The table lists the formation energies of 8 crystals that contain tantalum, calculated with PBE+D3(BJ) in VASP. The column of mean atomic mass is derived from the formula rather than calculated.

```
crystal               mean atomic mass (u)  formation energy (eV/atom)
Li2TaNbP2Cl2 (P-6m2)                    53                      -0.678
Ta3Nb3Br16 (Cm)                         95                      -1.103
TaW3Se8 (Pmm2)                         114                      -0.610
TaSnTe2Se2 (Cm)                        119                      -0.328
TaSbCl8 (P2/m)                          59                      -1.144
TaNb3Se8 (P3m1)                         91                      -0.845
ZrTaS4 (P-3m1)                          67                      -1.365
Ta2PtWSe8 (P3m1)                       114                      -0.501
```

No crystal in the table exceeds the formation energy of TaSnTe2Se2 (-0.328 eV/atom), and none falls below that of ZrTaS4 (-1.365 eV/atom). Where the mean atomic mass is higher, the formation energy is mostly higher too. A counterexample is Ta3Nb3Br16, whose mean atomic mass of 95 u is higher than the 53 u of Li2TaNbP2Cl2, while its formation energy, -1.103 eV/atom, is lower than the -0.678 eV/atom found for Li2TaNbP2Cl2.